The table below lists 9 crystals that contain magnesium with their Debye temperature, band gap and elastic constant C11, all calculated with PBEsol in VASP.

| crystal | structure | elastic Debye temperature (K) | band gap (eV) | C11 (GPa) |
|---|---|---|---|---|
| Mg4SnN4 | P-43m | 635.13 | 0.661 | 226.73 |
| Mg3BN3 | P4/mmm | 650.14 | 0.149 | 281.86 |
| Mg4ZnO5 | I4/m | 802.56 | 3.240 | 300.19 |
| SrMg2Bi2 | P-3m1 | 209.57 | 0.512 | 70.01 |
| Mg2CdS3 | I-4m2 | 283.22 | 2.362 | 90.16 |
| Mg3TiB8 | P6/mmm | 1088.28 | 0.000 | 482.32 |
| MgZn2TeS2 | P3m1 | 281.88 | 0.457 | 99.25 |
| MgZr2P3Cl | P4/mmm | 436.05 | 0.000 | 163.80 |
| MgHgSe2 | P-6m2 | 164.47 | 0.000 | 76.11 |

Knowing the band gap of a crystal here tells us little about its Debye temperature.